## Table of lattice parameter a, minimum direct gap and density for crystals of space group C2/m that contain nitrogen

Below are calculated values of the lattice parameter a, minimum direct gap and density for 12 crystals of space group C2/m that contain nitrogen. The method is r2SCAN+rVV10, and the program is the unnamed code.

\begin{tabular}{lrrr}
\hline
crystal & a (Å) & minimum direct gap (eV) & density (g/cm³) \\
\hline
AlB3N4 & 9.040 & 3.053 & 2.7 \\
AlGa6N7 & 9.361 & 1.804 & 7.0 \\
H4C9N2O & 10.332 & 1.732 & 1.7 \\
Sc4AlN5 & 10.331 & 1.695 & 4.3 \\
Sc4InN5 & 10.579 & 1.651 & 5.2 \\
Sc4GaN5 & 10.377 & 1.639 & 4.8 \\
AlIn6N7 & 10.206 & 1.605 & 8.1 \\
Sc4BN5 & 10.208 & 1.318 & 4.2 \\
Sc6InN7 & 13.915 & 1.313 & 5.0 \\
Sc6GaN7 & 13.782 & 1.201 & 4.7 \\
Y6AlN7 & 10.682 & 1.146 & 5.7 \\
Sc6BN7 & 13.924 & 1.112 & 4.2 \\
\hline
\end{tabular}

Crystals with a larger lattice parameter a mostly have a smaller minimum direct gap. There are exceptions. H4C9N2O and AlIn6N7 go against this tendency. The lattice parameter a of H4C9N2O is larger, 10.332 Å against 10.206 Å. Yet its minimum direct gap is larger, 1.732 eV against 1.605 eV.

The tendency also fails for Sc4InN5 and Sc4BN5. Of the two, Sc4InN5 has the larger lattice parameter a, 10.579 Å against 10.208 Å. Even so, its minimum direct gap of 1.651 eV is larger than the value of 1.318 eV for Sc4BN5. The minimum direct gap is largest for AlB3N4, with 3.053 eV. It is smallest for Sc6BN7, with 1.112 eV. Along Sc4BN5 1.318 eV, Sc4AlN5 1.695 eV, Sc4GaN5 1.639 eV, Sc4InN5 1.651 eV, one element is replaced by the next one down its group. The minimum direct gap follows no steady direction.